**C-axis phonon-limited resistivity at 300 K, c-axis product of resistivity and mean free path, basal-plane Drude plasma energy and mean nearest-neighbour distance across crystals that contain palladium**

The table below lists the c-axis phonon-limited resistivity at 300 K, c-axis product of resistivity and mean free path, basal-plane Drude plasma energy and mean nearest-neighbour distance of 8 crystals that contain palladium, all calculated with PBEsol in the unnamed plane-wave code.

```
crystal   structure  c-axis phonon-limited resistivity at 300 K (μΩ cm)  c-axis product of resistivity and mean free path (×10⁻¹⁶ Ω m²)  basal-plane Drude plasma energy (eV)  mean nearest-neighbour distance (Å)
CaPd2Si2     I4/mmm                                               15.53                                                           11.71                                  5.20                                2.563
InAu2Pd        P3m1                                               11.86                                                           13.34                                  6.28                                2.768
Pd5Mo         P-62m                                               46.62                                                           12.85                                  3.12                                2.719
CdPd        WC type                                                4.38                                                           11.08                                  6.39                                2.787
MgPd3        I4/mmm                                               14.30                                                           22.01                                  3.74                                2.756
PdPt         P4/mmm                                                8.11                                                            4.23                                  7.92                                2.752
V2Pd         P4/nmm                                               52.43                                                           21.02                                  5.17                                2.552
AgPd3        I4/mmm                                               20.71                                                            8.81                                  5.34                                2.756
```

There is a general tendency for the c-axis phonon-limited resistivity at 300 K to be lower when the mean nearest-neighbour distance is larger, but it is a tendency, not a strict rule. MgPd3 and PdPt go against the trend. The mean nearest-neighbour distance is larger for MgPd3 (2.756 Å versus 2.752 Å), but the c-axis phonon-limited resistivity at 300 K of MgPd3 (14.30 μΩ cm) is higher than that of PdPt (8.11 μΩ cm). Of all the entries, V2Pd has the smallest mean nearest-neighbour distance (2.552 Å), while CdPd has the largest (2.787 Å).